# Results for crystals of three elements: volume per atom and density

I used UPET 0.3.1 with PET-OMat-S to calculate the volume per atom and density for 8 crystals of three elements. The table gives the values I obtained. I did not calculate the mean atomic mass, since it can be worked out from the chemical formula alone.

\begin{tabular}{lrrrr}
\hline
crystal & structure & mean atomic mass (u) & volume per atom (Å³) & density (g/cm³) \\
\hline
B2CS & R3m & 16.4 & 9.08 & 3.00 \\
TaCo2Mo & Cmmm & 98.7 & 13.52 & 12.13 \\
Ta2NbAl6 & C222 & 68.5 & 16.86 & 6.75 \\
PrAl2Au2 & P4/nmm & 117.8 & 20.70 & 9.44 \\
ZrTi7N4 & Amm2 & 40.2 & 12.94 & 5.16 \\
CrGeTe2 & Pnnm & 95.0 & 25.86 & 6.10 \\
Cr3NiC4 & Pmmm & 32.8 & 8.44 & 6.46 \\
CdSnAs2 & R-3m & 95.2 & 23.47 & 6.74 \\
\hline
\end{tabular}

Of all the crystals in the table, TaCo2Mo has the highest density (12.13 g/cm³) and B2CS the lowest (3.00 g/cm³). In general I found that a higher mean atomic mass goes together with a higher density, but not in every case. For PrAl2Au2 and TaCo2Mo, the relation is reversed. The mean atomic mass of PrAl2Au2 is higher (117.8 u against 98.7 u), but its density is lower (9.44 g/cm³ against 12.13 g/cm³). Density is the mean atomic mass divided by the volume per atom. For PrAl2Au2 the volume per atom is 20.70 Å³, and for TaCo2Mo it is 13.52 Å³. This is why PrAl2Au2 is less dense than TaCo2Mo, even though its atoms are heavier.